Comparing crystals that contain nickel by Fermi velocity, volume per atom and density of states near the Fermi level

This step of the workflow collects the Fermi velocity, volume per atom and density of states near the Fermi level of 11 crystals that contain nickel, each calculated with PBE using VASP.

| crystal | mean Fermi velocity (×10⁵ m/s) | volume per atom (Å³) | DOS within 0.2 eV of the Fermi level (states/eV per atom) |
|---|---|---|---|
| Zn2NiPd (P4/mmm) | 5.74 | 13.295 | 0.42 |
| NiCu2Sn (Heusler) | 7.24 | 14.070 | 0.45 |
| LiNiSn2 (P-3m1) | 7.10 | 20.233 | 0.46 |
| ZnCoNiSn (P4mm) | 4.52 | 13.890 | 0.52 |
| MnCdNiAg (P4mm) | 3.97 | 16.052 | 0.63 |
| Mn2ZnNi (P4/mmm) | 3.31 | 13.157 | 0.72 |
| TaAl2Ni (I-4m2) | 3.23 | 14.817 | 0.78 |
| FeCo2Ni (P3m1) | 3.10 | 11.058 | 0.87 |
| Fe2CoNi (P4mm) | 2.61 | 11.337 | 1.05 |
| FeNi2Pt (P-3m1) | 2.87 | 12.636 | 1.17 |
| NiCuRu (Fmm2) | 2.57 | 12.589 | 1.45 |

In this table, a higher Fermi velocity mostly goes along with a larger volume per atom. This does not hold for Zn2NiPd and TaAl2Ni. Although Zn2NiPd has the higher Fermi velocity of the two (5.74 ×10⁵ m/s against 3.23 ×10⁵ m/s), its volume per atom is smaller, at 13.295 Å³ against 14.817 Å³. The largest volume per atom in the table belongs to LiNiSn2 (20.233 Å³), and the smallest to FeCo2Ni (11.058 Å³).